# Films that contain tellurium and their ionisation energy and electron affinity

Listed here are 9 films that contain tellurium with their ionisation energy and electron affinity. All values were calculated with PBE+D3(BJ) in CP2K. All calculations use structures relaxed beforehand with PBEsol.

```
crystal         crystal structure    film  ionisation energy (eV)  electron affinity (eV)
KAgTe(100)                 P4/nmm   9.4 Å                     3.2                    2.47
InTe(010)                    C2/m   6.7 Å                     4.7                    4.59
Hg2TeSe(11-20)               P3m1   6.7 Å                     5.2                    3.98
HgZnTe2(11-20)                R3m   8.9 Å                     5.0                    3.87
Hg5Te4Se(010)                  Cm   9.1 Å                     4.7                    3.95
ZnTe(10-10)              wurtzite  14.8 Å                     5.1                    3.45
LiAgTe(110)          half-Heusler   6.9 Å                     4.4                    3.53
LaTeF(100)                 P4/nmm  10.6 Å                     4.3                    2.97
Sr2Li2TeC(100)             Pmn2_1   4.1 Å                     2.0                    1.91
```

Among these crystals, the highest ionisation energy belongs to Hg2TeSe(11-20), at 5.2 eV, and the lowest to Sr2Li2TeC(100), at 2.0 eV. There is a tendency for the ionisation energy to be higher where the electron affinity is larger. One case against the tendency: InTe(010), with a larger electron affinity than ZnTe(10-10) (4.59 eV against 3.45 eV), has an ionisation energy of 4.7 eV, which is lower than the 5.1 eV of ZnTe(10-10). Split by whether they contain mercury, the crystals give mean values of ionisation energy of 5.0 eV for the 3 that do and 4.0 eV for those that do not.